For each of 13 crystals of space group Cm, the minimum direct gap and volume per atom were calculated using PBE as implemented in VASP, and the results are collected in the following table.

| crystal | minimum direct gap (eV) | volume per atom (Å³) |
|---|---|---|
| AlGa2N3 | 2.42 | 11.380 |
| HfGeSn2O8 | 2.16 | 13.402 |
| YSc2Al2N5 | 1.44 | 11.104 |
| Y2AlInN4 | 1.40 | 13.172 |
| Y2ScInN4 | 1.37 | 13.571 |
| MgBeCd2Te4 | 1.28 | 32.077 |
| Si9Ge | 0.94 | 20.717 |
| CuAg2TeS3Br | 0.89 | 24.441 |
| Zn4TeSe3 | 0.78 | 25.026 |
| AlGaCd3SnO8 | 0.69 | 13.061 |
| AlIn4AsP4 | 0.57 | 25.767 |
| MgZn2HgTe4 | 0.57 | 32.489 |
| LuTa2AlSe8 | 0.54 | 26.807 |

Across the table, the minimum direct gap is largest for AlGa2N3 (2.42 eV) and smallest for LuTa2AlSe8 (0.54 eV). There is a general tendency for the volume per atom to decrease as the minimum direct gap increases. MgBeCd2Te4 and AlGaCd3SnO8 depart from this trend: MgBeCd2Te4 has the larger minimum direct gap (1.28 eV against 0.69 eV), yet its volume per atom is larger (32.077 Å³ against 13.061 Å³). Averaged over the 4 crystals that contain nitrogen, the minimum direct gap is 1.66 eV. For the other crystals the average is 0.94 eV.